Calculated Poisson's ratio, elastic constant C33 and elastic constant C12 for 20 crystals of space group R-3m follow. Method: LDA, program: VASP.

| crystal | Poisson's ratio | C33 (GPa) | C12 (GPa) |
|---|---|---|---|
| RbYTe2 | 0.256 | 56 | 17.1 |
| Ca2PI | 0.240 | 63 | 23.7 |
| NaBiF4 | 0.294 | 65 | 58.0 |
| Li5Br2Cl3 | 0.230 | 71 | 21.6 |
| NaSbF4 | 0.306 | 73 | 61.4 |
| NaYS2 | 0.233 | 74 | 31.6 |
| Pb2SeS | 0.272 | 88 | 32.7 |
| AgBiF4 | 0.366 | 91 | 79.8 |
| NaAsF4 | 0.331 | 91 | 76.7 |
| NaPF4 | 0.412 | 96 | 91.5 |
| Sr2NCl | 0.256 | 102 | 35.3 |
| SrCaS2 | 0.235 | 104 | 32.3 |
| Ba2Pt3O8 | 0.388 | 144 | 115.5 |
| Ca2Pt3O8 | 0.356 | 167 | 129.3 |
| NaRhO2 | 0.274 | 175 | 105.0 |
| Si3Ge | 0.226 | 187 | 51.1 |
| SrMgO2 | 0.278 | 261 | 93.9 |
| CdGeN2 | 0.309 | 387 | 127.8 |
| AlGaAu2O4 | 0.342 | 529 | 111.8 |
| AlAgO2 | 0.337 | 550 | 93.4 |

At the top of the Poisson's ratio range is NaPF4 with 0.412. At the bottom is Si3Ge with 0.226. A higher elastic constant C12 generally goes with a higher Poisson's ratio, though not in every case. The tendency does not hold for CdGeN2 and NaPF4. Despite a higher elastic constant C12 (127.8 GPa against 91.5 GPa), CdGeN2 has a lower Poisson's ratio, 0.309 against 0.412.